# Crystals that contain scandium: Poisson's ratio, density and Young's modulus

We calculate the Poisson's ratio, density and Young's modulus of 14 crystals that contain scandium with PET-OMAD-S, using UPET, and collect the results below.

| crystal | structure | Poisson's ratio | density (g/cm³) | Young's modulus (GPa) |
|---|---|---|---|---|
| ScTi2N3 | Immm | 0.194 | 5.2 | 412.59 |
| ScAlN2 | P4/mmm | 0.172 | 4.2 | 407.20 |
| Sc2Al3GaN6 | P-1 | 0.209 | 4.7 | 385.85 |
| YSc3In3N7 | R3m | 0.254 | 6.5 | 266.73 |
| YSc2In3N6 | P3m1 | 0.263 | 6.8 | 252.30 |
| Sc3GaInN5 | R3m | 0.286 | 5.8 | 251.69 |
| LaSc3N4 | Cmmm | 0.251 | 5.3 | 251.32 |
| ScAl2In3N6 | Cm | 0.320 | 5.4 | 161.13 |
| ScAl2InN4 | P4mm | 0.371 | 5.5 | 159.39 |
| ScPt | CsCl type | 0.365 | 11.5 | 111.35 |
| ScCuS2 | P3m1 | 0.310 | 4.1 | 104.78 |
| Sc2Fe | I4/mcm | 0.386 | 4.5 | 59.97 |
| CsSc2AsC | P4mm | 0.325 | 3.6 | 34.62 |
| ScAgSeS | R3m | 0.431 | 5.5 | 32.86 |

At 0.431, the Poisson's ratio of ScAgSeS is the highest in the set. ScAlN2 has the lowest, 0.172. A higher Poisson's ratio usually goes with a lower Young's modulus in this set.

Compare YSc2In3N6 and LaSc3N4. The Poisson's ratio of YSc2In3N6 is higher, 0.263 against 0.251, yet its Young's modulus of 252.30 GPa is higher than the 251.32 GPa of LaSc3N4. The mean Poisson's ratio is 0.258 over the 9 crystals that contain nitrogen and 0.363 over the others.